# Crystals that contain lutetium, calculated density, volume per atom and band gap

This table holds calculated density, volume per atom and band gap for 16 crystals that contain lutetium. The method was AM05, and the program was SIESTA.

```
crystal    structure  density (g/cm³)  volume per atom (Å³)  band gap (eV)
LuF3       ReO3 type            4.923                  19.6          6.747
LuScP2O8       I-4m2            5.160                  11.0          4.410
LuPO4       I4_1/amd            6.521                  11.5          5.963
LaLuNb2O8        I-4            6.769                  12.8          3.768
LuBO3           R-3c            6.897                  11.3          5.078
LuAl2InO6         R3            7.177                  10.2          2.680
NaLiLu2O4      I-4m2            7.495                  12.3          3.988
LuNbO4          P2/c            7.840                  11.7          3.226
LuTlSe2         R-3m            8.110                  27.5          0.998
LuYZn17          R3m            8.263                  14.5          0.000
LaLuO3          P3m1            8.331                  14.4          4.049
NaLu2AgO4      I-4m2            8.519                  13.3          0.400
LuGaO3           R3c            8.591                  11.3          3.266
LaLuN2        P4/mmm            8.915                  15.9          0.000
LuAuGe        P6_3mc           12.575                  19.6          0.000
LuAu       CsCl type           14.688                  21.0          0.000
```

In most cases, where the density is higher, the band gap is smaller. Compare LaLuO3 and LuAl2InO6. LaLuO3 has the higher density, 8.331 g/cm³ against 7.177 g/cm³. Its band gap, 4.049 eV, is still larger than the 2.680 eV of LuAl2InO6. NaLu2AgO4 and LuGaO3 have nearly the same density, 8.519 g/cm³ and 8.591 g/cm³. Their band gap differs clearly: 0.400 eV against 3.266 eV.